Results for crystals that contain strontium: effective electron mass, band gap and effective hole mass

For this part of the work we calculated the effective electron mass, band gap and effective hole mass of 7 crystals that contain strontium, using r2SCAN as implemented in the unnamed code, and the results are collected in the table below. All calculations start from structures that had previously been relaxed with PBE.

| crystal | electron mass (mₑ) | band gap (eV) | hole mass (mₑ) |
|---|---|---|---|
| Sr2ZrHfO6 (I4/m) | 0.7 | 4.4 | 2.3 |
| SrY4PbO8 (Amm2) | 0.8 | 3.4 | 1.9 |
| Sr2ZrSnO6 (P4/mmm) | 0.3 | 3.1 | 1.4 |
| SrSc4PbO8 (Amm2) | 0.9 | 2.8 | 1.8 |
| SrAg4PbO4 (C2) | 0.8 | 2.1 | 1.4 |
| Sr2TaSbO6 (I4/m) | 0.5 | 2.1 | 0.4 |
| SrPbBi4O8 (Amm2) | 0.6 | 1.3 | 1.0 |

The largest effective hole mass in the table belongs to Sr2ZrHfO6 (2.3 mₑ), and the smallest to Sr2TaSbO6 (0.4 mₑ). There is a general tendency for the band gap to be larger where the effective hole mass is larger, even if not every crystal follows it. This tendency does not hold everywhere. SrSc4PbO8 has a larger effective hole mass than Sr2ZrSnO6 (1.8 mₑ against 1.4 mₑ), yet its band gap of 2.8 eV is smaller than the 3.1 eV of Sr2ZrSnO6.